The outward shift of the neighbours and maximum shift of a host atom shown here for 10 cobalt vacancies were obtained by calculation, with PET-OMat-S as the method and UPET as the program.

```
crystal   crystal structure                                                defect  mean outward shift of neighbours (Å)  max. shift of a host atom (Å)
CoPdO2                 R-3m                          Co vacancy, cell of 27 atoms                                  0.11                          0.111
LaCoO3                 R-3c                          Co vacancy, cell of 39 atoms                                  0.09                          0.204
CoCl2                     –                   Co vacancy, sheet, cell of 35 atoms                                  0.14                          0.158
Co5Ni4               I4/mmm  Co vacancy (next to 8 Co and 4 Ni), cell of 26 atoms                                 −0.01                          0.030
TaNbCo6               P-6m2            Co vacancy (site 2 of 2), cell of 23 atoms                                 −0.01                          0.093
ZnCoSiO4               Imma                          Co vacancy, cell of 27 atoms                                  0.11                          0.121
TiCoF6                Fm-3m                          Co vacancy, cell of 31 atoms                                  0.11                          0.106
Co3O4                 Fd-3m            Co vacancy (4-fold site), cell of 27 atoms                                  0.06                          0.064
Fe6Co5Ni               Pmmm            Co vacancy (site 3 of 3), cell of 23 atoms                                 −0.09                          0.098
CoRu2Mo              P4/mmm                          Co vacancy, cell of 31 atoms                                  0.00                          0.018
```

The largest outward shift of the neighbours in the table belongs to the Co vacancy in CoCl2, at 0.14 Å, and the smallest to the Co vacancy in Fe6Co5Ni, at −0.09 Å. The outward shift of the neighbours and the maximum shift of a host atom tend to move together. A larger outward shift of the neighbours usually comes with a larger maximum shift of a host atom, but not in every case. One exception is the Co vacancy in CoRu2Mo compared with the Co vacancy in Fe6Co5Ni. Although the outward shift of the neighbours of the Co vacancy in CoRu2Mo is larger, at 0.00 Å against −0.09 Å, its maximum shift of a host atom of 0.018 Å is smaller than the 0.098 Å of the Co vacancy in Fe6Co5Ni.